### Calculated band gaps for crystals that contain calcium

Listed below are the band gaps of 10 crystals that contain calcium. The values were calculated with ABINIT at the revPBE level. Structural relaxation was performed separately, using PBEsol, before the properties were computed. The values of the mean atomic mass are derived from the composition alone and are not results of the calculations.

```json
[
  {"crystal": "Ca2ZrTiO6 (I4/m)", "band gap (eV)": 3.0, "mean atomic mass (u)": 32},
  {"crystal": "Ba2CaReS6 (I4/m)", "band gap (eV)": 0.0, "mean atomic mass (u)": 69},
  {"crystal": "Ca2ZrTiO6 (Amm2)", "band gap (eV)": 2.9, "mean atomic mass (u)": 32},
  {"crystal": "Ca2ZrTiO6 (Fm-3m)", "band gap (eV)": 2.6, "mean atomic mass (u)": 32},
  {"crystal": "BaCaTi2O6 (I-42m)", "band gap (eV)": 2.1, "mean atomic mass (u)": 37},
  {"crystal": "CaTi2PbO6 (I-42m)", "band gap (eV)": 1.9, "mean atomic mass (u)": 44},
  {"crystal": "SrCaTi2O6 (I-42m)", "band gap (eV)": 2.3, "mean atomic mass (u)": 32},
  {"crystal": "Ca2ZrTiO6 (P4/mmm)", "band gap (eV)": 2.5, "mean atomic mass (u)": 32},
  {"crystal": "BaSrCaReS6 (I-4)", "band gap (eV)": 0.0, "mean atomic mass (u)": 64},
  {"crystal": "Sr2CaReS6 (I4/m)", "band gap (eV)": 0.0, "mean atomic mass (u)": 59}
]
```

In most cases, the band gap is smaller where the mean atomic mass is higher. When the crystals are divided according to whether they contain rhenium, mean band gaps of 0.0 eV (for the 3 that do) and 2.5 eV (for the others) are obtained. The synthesisability of these crystals is not addressed by calculations of this type, and a number of them are purely hypothetical.